This entry covers 9 crystals of four elements. Their densities of states near the Fermi level were calculated with PBEsol, using FLEUR. Before these calculations, each structure had been relaxed with r2SCAN. The mean atomic mass is given for reference. It follows from the formula alone.

| crystal | DOS within 0.2 eV of the Fermi level (states/eV per atom) | mean atomic mass (u) |
|---|---|---|
| TaWCN (P-6m2) | 0.174 | 97.70 |
| HfTiWSi6 (P2) | 0.249 | 64.30 |
| Zr2Mo2C3N (R-3m) | 0.400 | 53.05 |
| HfTi2NbN4 (P4/mmm) | 0.387 | 52.89 |
| NiPt3Si3Ge (Pm) | 0.289 | 100.10 |
| CrAl2FeCo4 (R-3m) | 0.603 | 49.69 |
| HfTi2IrSi4 (Pm) | 0.499 | 72.35 |
| Cs2TeBrF6 (Fm-3m) | 0.402 | 58.73 |
| NiPtIr2Si4 (Pm) | 0.235 | 93.82 |

Sorting by density of states near the Fermi level roughly sorts by mean atomic mass in the opposite direction. The match is not exact. HfTi2IrSi4 has a higher density of states near the Fermi level than HfTi2NbN4, at 0.499 states/eV per atom against 0.387 states/eV per atom. Yet its mean atomic mass is higher, at 72.35 u against 52.89 u. Of all entries, CrAl2FeCo4 shows the highest density of states near the Fermi level (0.603 states/eV per atom). The lowest density of states near the Fermi level belongs to TaWCN (0.174 states/eV per atom).